# Density and mean nearest-neighbour distance of crystals of four elements

Below are density and mean nearest-neighbour distance of 19 crystals of four elements. None of the values is measured. They were computed in VASP 6.6.1 with PBEsol.

| crystal | structure | density (g/cm³) | mean nearest-neighbour distance (Å) |
|---|---|---|---|
| SnPb2TeSe2 | I4/mmm | 7.74 | 3.0325 |
| Sn5Te2Se2S | Imm2 | 6.22 | 2.9550 |
| Ca2MgCdPd | Imm2 | 4.34 | 2.8908 |
| Th2AsIO2 | P4mm | 9.23 | 2.6191 |
| Zr2ZnAl2Ni | C2/m | 6.05 | 2.5547 |
| Mg2InCuSe4 | Cm | 4.49 | 2.4865 |
| MnFeNi5Pt | Immm | 10.90 | 2.4783 |
| ZnFe2Co4Si | P4/mmm | 8.45 | 2.4004 |
| CoPd3Pt4Si8 | Pm | 10.03 | 2.3806 |
| Zn4Hg2SeS5 | P3m1 | 5.76 | 2.3773 |
| Ta3Nb3Co2S12 | P321 | 6.88 | 2.3321 |
| Cu2ZnSnS4 | P-42c | 4.69 | 2.3008 |
| Al2GaBAs4 | Cm | 4.42 | 2.2744 |
| CuAgGeS3 | Cm | 4.79 | 2.2704 |
| GaIn3As2N2 | Fmm2 | 6.20 | 2.1979 |
| Ga5InAs4N2 | Pm | 5.72 | 2.1946 |
| Ga2In2AsN3 | P3m1 | 6.31 | 2.0634 |
| Hf2ZnCuO6 | R3 | 8.55 | 2.0305 |
| GdYH2O4 | Pm | 5.86 | 1.6214 |

In this set, the density does not follow the mean nearest-neighbour distance in any clear way. At the top of the mean nearest-neighbour distance range is SnPb2TeSe2, with 3.0325 Å. At the bottom is GdYH2O4, with 1.6214 Å.